Formation energy, mean nearest-neighbour distance and effective electron mass of crystals that contain tellurium

We worked through 8 crystals that contain tellurium in VASP, computing the formation energy, mean nearest-neighbour distance and effective electron mass of each with rev-vdW-DF2, and the results went into the table below.

| crystal | formation energy (eV/atom) | mean nearest-neighbour distance (Å) | electron mass (mₑ) |
|---|---|---|---|
| WMoTe3Se (Imm2) | -0.248 | 2.6698 | 0.616 |
| Ge2Sn2TeSeS2 (Pm) | -0.328 | 2.5938 | 0.480 |
| Sc4Te5Se (Cm) | -1.162 | 2.7988 | 0.504 |
| WMo3Te8 (P-6m2) | -0.205 | 2.7327 | 0.491 |
| CdPTe3 (R-3) | -0.055 | 2.5459 | 0.151 |
| Ge4TeSe2S (Cm) | -0.219 | 2.5408 | 0.236 |
| Sc2TeSe2 (R-3m) | -1.511 | 2.7005 | 0.682 |
| Sb6Te3Se4S2 (P-1) | -0.202 | 2.8175 | 0.132 |

The mean nearest-neighbour distances and effective electron masses in the table did not line up in any clear way. Of all the crystals, Sb6Te3Se4S2 had the largest mean nearest-neighbour distance, 2.8175 Å, and Ge4TeSe2S had the smallest mean nearest-neighbour distance, 2.5408 Å.